This table gives calculated densities of states near the Fermi level for 10 crystals that contain molybdenum. The method is PBE, and the program is FLEUR MaX-R8.1. The structures used here come from an earlier relaxation with PBEsol. The column of mean atomic masses is derived from the formulas rather than computed.

| crystal | DOS within 0.2 eV of the Fermi level (states/eV per atom) | mean atomic mass (u) |
|---|---|---|
| PtMo3 (Pm-3n) | 1.012 | 120.73 |
| HfMoSi (P3m1) | 0.519 | 100.84 |
| RuMo (R-3m) | 1.032 | 98.51 |
| Mo3Ge (Pm-3n) | 0.520 | 90.12 |
| WMoN2 (P4/mmm) | 0.663 | 76.95 |
| WMoC2 (R-3m) | 0.569 | 75.95 |
| TaCrMo2N4 (P-6m2) | 0.464 | 60.11 |
| MoN (P6_3/mmc) | 0.380 | 54.98 |
| MoC (WC type) | 0.210 | 53.98 |
| Mg2MoAs2F (P-6m2) | 0.297 | 52.23 |

There is a tendency for the density of states near the Fermi level to be higher in crystals whose mean atomic mass is higher. Compare HfMoSi with WMoN2: a higher mean atomic mass for HfMoSi (100.84 u against 76.95 u) comes with a lower density of states near the Fermi level (0.519 states/eV per atom against 0.663 states/eV per atom). The highest density of states near the Fermi level belongs to RuMo (1.032 states/eV per atom), the lowest density of states near the Fermi level to MoC (0.210 states/eV per atom).